# On the ionisation energy, surface energy and electron affinity of films with (010) faces

We calculated the ionisation energy, surface energy and electron affinity of 11 films with (010) faces with PBEsol in Quantum ESPRESSO. The table reports the results.

| crystal | crystal structure | film | ionisation energy (eV) | surface energy (J/m²) | electron affinity (eV) |
|---|---|---|---|---|---|
| ScAlN2(010) | C2/m | 7.6 Å | 3.9 | 2.945 | 3.19 |
| Pb5SeS4(010) | Immm | 11.9 Å | 4.4 | 0.219 | 3.40 |
| Al2BAs3(010) | Imm2 | 11.4 Å | 4.6 | 1.021 | 4.10 |
| Ge2TeS(010) | Cm | 17.9 Å | 4.7 | 0.344 | 4.13 |
| AlGaInAs3(010) | Cm | 8.2 Å | 5.1 | 0.650 | 4.05 |
| Si6Ge3C(010) | Cm | 3.8 Å | 5.1 | 1.039 | 4.43 |
| Al3Ga3Sb2As3P(010) | Cm | 6.1 Å | 5.2 | 0.720 | 4.95 |
| AlGaB2N4(010) | Cm | 4.2 Å | 5.5 | 1.596 | 4.00 |
| NaCoF4(010) | Cmmm | 3.6 Å | 6.7 | 0.189 | 6.63 |
| SnSiO4(010) | Cmmm | 12.9 Å | 7.3 | 1.227 | 5.77 |
| SiGeO4(010) | Pc | 14.1 Å | 8.0 | 1.524 | 5.03 |

Of all crystals in the table, SiGeO4(010) has the highest ionisation energy, at 8.0 eV. The lowest ionisation energy belongs to ScAlN2(010), at 3.9 eV. The electron affinity broadly follows the ionisation energy. One exception is AlGaB2N4(010). Its ionisation energy of 5.5 eV exceeds the 4.7 eV of Ge2TeS(010), but its electron affinity (4.00 eV) is smaller than that of Ge2TeS(010) (4.13 eV). The 3 crystals that contain silicon have a mean ionisation energy of 6.8 eV. The others average 5.0 eV.